**Minimum direct gap and effective electron mass in a set of crystals that contain indium**

The following table holds calculated values. It gives the minimum direct gap and effective electron mass for 14 crystals that contain indium. The calculations used r2SCAN+D3(BJ) in VASP.

```
crystal               minimum direct gap (eV)  electron mass (mₑ)
In8Te4Se3S (P3m1)                       0.408                0.11
Ga2In4TeSe5 (Cm)                        0.731                0.12
InTe (P6_3/mmc)                         0.802                0.28
In8TeSe6S (Cm)                          0.825                0.12
Ga2InTeSe2 (Cm)                         0.891                0.13
In4Se3S (Pm)                            0.918                0.13
InBi3S6 (R3m)                           1.191                0.24
In2Se3 (Pnma)                           1.279                0.17
GaInS2 (P3m1)                           1.486                0.20
AlIn7S8 (Cm)                            1.494                0.21
GaInS2 (P6_3mc)                         1.501                0.20
Al4In3As3P4 (R3m)                       1.553                0.35
Mg2In2Te2Se3 (P-3m1)                    1.865                0.29
InBr3 (C2/m)                            3.155                0.40
```

- Where the minimum direct gap is larger, the effective electron mass is usually larger too.
- In2Se3 and InTe go against this tendency. The minimum direct gap of In2Se3 is larger, at 1.279 eV against 0.802 eV. Yet its effective electron mass is smaller, at 0.17 mₑ against 0.28 mₑ.
- GaInS2 (P6_3mc) and InBi3S6 form another exception. GaInS2 (P6_3mc) has the larger minimum direct gap, at 1.501 eV against 1.191 eV. Yet its effective electron mass is smaller, at 0.20 mₑ against 0.24 mₑ.
- The minimum direct gap ranges from 0.408 eV for In8Te4Se3S to 3.155 eV for InBr3.
- The 6 crystals that contain tellurium have a mean minimum direct gap of 0.920 eV. The remaining crystals have a mean of 1.572 eV.